For 13 crystals of space group Cmmm, the minimum optical phonon frequency, mean nearest-neighbour distance and Young's modulus were obtained from PET-MAD-S 1.6 calculations carried out in UPET, and the results are compiled below. The values of the mean atomic mass are derived from the composition alone and are not results of the calculations.

| crystal | min. optical phonon at Γ (cm⁻¹) | mean nearest-neighbour distance (Å) | mean atomic mass (u) | Young's modulus (GPa) |
|---|---|---|---|---|
| TaW | 123.26 | 2.796 | 182.39 | 188 |
| InAg2Sn | 43.42 | 3.087 | 112.32 | 38 |
| AlRe2B2 | 92.35 | 2.107 | 84.20 | 397 |
| TiMo3 | 109.43 | 2.719 | 83.93 | 200 |
| K2YTe2F | 17.01 | 2.830 | 73.55 | 39 |
| TaWO4 | 118.43 | 1.988 | 71.46 | 322 |
| BiSbO4 | 47.17 | 2.050 | 65.79 | 149 |
| CrW2O9 | −684.57 | 1.848 | 46.97 | 275 |
| Ti2NbMoN4 | −252.02 | 2.145 | 42.58 | 288 |
| ZrTi2NbN4 | −162.13 | 2.188 | 41.99 | 328 |
| NbNF | −266.71 | 2.045 | 41.97 | 198 |
| SnSiO4 | 153.39 | 1.835 | 35.13 | 353 |
| SiGeO4 | 199.63 | 1.804 | 27.45 | 441 |

A higher Young's modulus is generally accompanied by a smaller mean nearest-neighbour distance, although the trend is not strict. An exception is provided by AlRe2B2 and CrW2O9: AlRe2B2 has the higher Young's modulus (397 GPa against 275 GPa), yet its mean nearest-neighbour distance is larger (2.107 Å against 1.848 Å). Another deviation is observed for ZrTi2NbN4 relative to NbNF. The Young's modulus of ZrTi2NbN4 is higher, at 328 GPa compared with 198 GPa, whereas its mean nearest-neighbour distance is larger, at 2.188 Å compared with 2.045 Å. The highest Young's modulus is found for SiGeO4 (441 GPa), the lowest for InAg2Sn (38 GPa). Negative entries in the table denote imaginary phonon frequencies, which indicate that the structure is not stable in this form.